The table gives band gaps for 10 crystals of space group I4_1/amd, calculated with LDA in GPAW 26.7.0. The structures used here were relaxed in advance at the PBEsol level. The mean atomic mass comes from the formula, not from the calculations.

```json
[
  {"crystal": "BiVO4", "mean atomic mass (u)": 54, "band gap (eV)": 2.4},
  {"crystal": "SrCu2O2", "mean atomic mass (u)": 49, "band gap (eV)": 1.8},
  {"crystal": "CaCu2O2", "mean atomic mass (u)": 40, "band gap (eV)": 1.4},
  {"crystal": "BaCu2O2", "mean atomic mass (u)": 59, "band gap (eV)": 1.3},
  {"crystal": "NbBS4", "mean atomic mass (u)": 39, "band gap (eV)": 0.4},
  {"crystal": "LiInSe2", "mean atomic mass (u)": 70, "band gap (eV)": 0.3},
  {"crystal": "Cu3O4", "mean atomic mass (u)": 36, "band gap (eV)": 0.0},
  {"crystal": "TiNbN2", "mean atomic mass (u)": 42, "band gap (eV)": 0.0},
  {"crystal": "LiSbSe2", "mean atomic mass (u)": 72, "band gap (eV)": 0.0},
  {"crystal": "Zn2Bi", "mean atomic mass (u)": 113, "band gap (eV)": 0.0}
]
```

The band gap and the mean atomic mass show no obvious connection here.